# Crystals of space group Amm2 that contain oxygen and their mean nearest-neighbour distance and band gap

Calculations with the unnamed code at the rVV10 level have now been completed for 8 crystals of space group Amm2 that contain oxygen, and the table gives their mean nearest-neighbour distance and band gap. Mean atomic masses were taken from the formulas, not from the calculations.

```
crystal    mean nearest-neighbour distance (Å)  band gap (eV)  mean atomic mass (u)
ReMoO6                                   1.816          0.000                    47
WMoO6                                    1.818          0.159                    47
MgSn3O4                                  2.129          0.994                    56
MgGe2SnO4                                2.040          1.259                    44
MgGe3O4                                  2.007          1.298                    38
Sr3PbO4                                  2.532          1.736                    67
Sr2HfTiO6                                2.092          2.722                    50
Sr2ZrHfO6                                2.196          3.578                    54
```

Looking across the table, mean nearest-neighbour distance and band gap tend to rise together, although the trend is not strict. The trend does not hold for MgSn3O4 and MgGe3O4. Although MgSn3O4 has the larger mean nearest-neighbour distance (2.129 Å against 2.007 Å), its band gap is smaller: 0.994 eV against 1.298 eV. For band gap, the range runs from 0.000 eV for ReMoO6 up to 3.578 eV for Sr2ZrHfO6.